## Results for crystals of two elements: formation energies

Calculations with PBEsol in SIESTA gave the formation energies listed here for 11 crystals of two elements. The mean atomic mass was derived from the formula rather than computed.

| crystal | mean atomic mass (u) | formation energy (eV/atom) |
|---|---|---|
| Bi2Te3 (R-3m) | 160.15 | -0.011 |
| AuSn (NiAs type) | 157.84 | -0.118 |
| Hf3As4 (C2/m) | 119.31 | -0.858 |
| Ga3Hg (P6_3/mmc) | 102.44 | -0.032 |
| LaCu (Pnma) | 101.23 | -0.100 |
| Hf3P4 (I-43d) | 94.20 | -1.118 |
| ZrNi3 (Cu3Au type) | 66.83 | -0.462 |
| GaCo2 (Cmmm) | 62.53 | 0.043 |
| PdS2 (Pbca) | 56.85 | -0.343 |
| Ti2C (Fd-3m) | 35.91 | -0.748 |
| Al6C5 (C2/m) | 20.18 | 0.258 |

Across the table, the formation energy gave no clear indication of the mean atomic mass.